Computed net spin moment per atom and formation energy for crystals that contain tungsten

Here we report calculated net spin moment per atom and formation energy for 7 crystals that contain tungsten. All values come from r2SCAN calculations run in GPAW.

```
crystal            net moment per atom (μB)  formation energy (eV/atom)
TiWSi2O8 (Imm2)                       0.000                     -2.6135
Co12W (Im-3)                          1.513                      0.2673
CuWO4 (P-1)                           0.167                     -1.7874
CoWPb2O6 (Fm-3m)                      0.300                     -1.6482
TiAl3Co3W (R-3m)                      0.573                     -0.1659
TaCrWN3 (P3m1)                        0.332                     -0.6663
BaCaCoWO6 (F-43m)                     0.300                     -2.5044
```

Broadly, where the formation energy is higher, the net spin moment per atom is larger too. One exception is given by CuWO4 and BaCaCoWO6: the formation energy is higher for CuWO4 (-1.7874 eV/atom) than for BaCaCoWO6 (-2.5044 eV/atom), while the net spin moment per atom is smaller for CuWO4 (0.167 μB) than for BaCaCoWO6 (0.300 μB).